# Crystals with the zinc-blende structure, calculated lattice parameter a and shear modulus

The table below lists the lattice parameter a and shear modulus of 9 crystals with the zinc-blende structure, all calculated with MACE-MPA-0 in MACE 0.3.16.

| crystal | a (Å) | shear modulus (GPa) |
|---|---|---|
| CdTe | 6.654 | 11.8 |
| GePb | 6.359 | 10.9 |
| ZnO | 4.632 | 41.4 |
| CdO | 5.150 | 17.8 |
| BeSe | 5.219 | 46.9 |
| GaN | 4.538 | 97.8 |
| ScN | 4.902 | 40.7 |
| ZnSe | 5.748 | 26.4 |
| ZnTe | 6.205 | 20.5 |

The shear modulus is highest for GaN (97.8 GPa) and lowest for GePb (10.9 GPa). Taken across the table, the crystals with the higher shear modulus mostly show the smaller lattice parameter a. It does not hold for BeSe against ScN: shear modulus 46.9 GPa against 40.7 GPa, but lattice parameter a 5.219 Å against 4.902 Å, so the lattice parameter a of BeSe is larger. A further case: ZnSe has a higher shear modulus than CdO (26.4 GPa as opposed to 17.8 GPa), and yet the lattice parameter a of ZnSe, 5.748 Å, is larger than that of CdO, 5.150 Å.